Mean nearest-neighbour distance and density of crystals of space group Pmc2_1

SevenNet-0+D3(BJ) calculations in SevenNet supply the mean nearest-neighbour distance and density for the 7 crystals of space group Pmc2_1 of this table. No calculation is needed for the mean atomic mass, which the formula fixes.

```
crystal     mean nearest-neighbour distance (Å)  mean atomic mass (u)  density (g/cm³)
TaNbAs2O10                                 1.76                    42              4.3
GaInP2                                     2.41                    62              4.5
Sn2SeS3                                    2.61                    69              4.9
Ga2SbAs                                    2.51                    84              5.5
Sb2SeSI2                                   2.77                   101              5.6
Sb4Se3S3                                   2.65                    82              5.6
W2SeS3                                     2.42                    90              8.3
```

Sb2SeSI2 has the largest mean nearest-neighbour distance in the table (2.77 Å). The smallest belongs to TaNbAs2O10 (1.76 Å). As a rule, the mean nearest-neighbour distance is larger where the mean atomic mass is higher, with some exceptions. One exception is W2SeS3. It has a higher mean atomic mass than Sn2SeS3, 90 u against 69 u, but a smaller mean nearest-neighbour distance, 2.42 Å against 2.61 Å.